Computed values of the band gap, layer spacing and mean nearest-neighbour distance are given for 14 sheets that contain selenium. We used PBE+D3(BJ) within GPAW.

| crystal | form | band gap (eV) | layer spacing (Å) | mean nearest-neighbour distance (Å) |
|---|---|---|---|---|
| Bi2Se3 | 3 layers | 0.379 | 9.51 | 2.90 |
| ScSbTe2Se | parallel, Te over Te | 0.000 | 10.63 | 2.88 |
| Zr2TeSe3 | 2 layers | 0.000 | 6.25 | 2.71 |
| HfSe2 | turned 180°, Se over Se | 0.609 | 6.98 | 2.69 |
| ScNbTe2Se2 | 2 layers | 0.000 | 6.58 | 2.68 |
| Hf2TeSe2S | 2 layers | 0.000 | 6.30 | 2.64 |
| WTeSe | turned 180°, Te over a hollow | 0.904 | 6.77 | 2.60 |
| MoTeSe | parallel, Te over Se | 0.780 | 7.29 | 2.60 |
| MoSe2 | 2 layers | 1.089 | 6.35 | 2.53 |
| Ga2TeSe | turned 180°, Te over a hollow | 0.907 | 8.04 | 2.52 |
| MoSeS | turned 180°, S over a hollow | 0.870 | 6.25 | 2.45 |
| CuSe | 2 layers | 0.000 | 6.37 | 2.41 |
| NiPtSe2 | parallel, Se over Ni | 0.000 | 6.50 | 2.37 |
| ZrTiSeS5 | 2 layers | 0.247 | 8.97 | 2.34 |

No systematic dependence of the layer spacing on the mean nearest-neighbour distance appears in these data. Bi2Se3 has the largest mean nearest-neighbour distance in the table, at 2.90 Å. ZrTiSeS5 has the smallest, at 2.34 Å.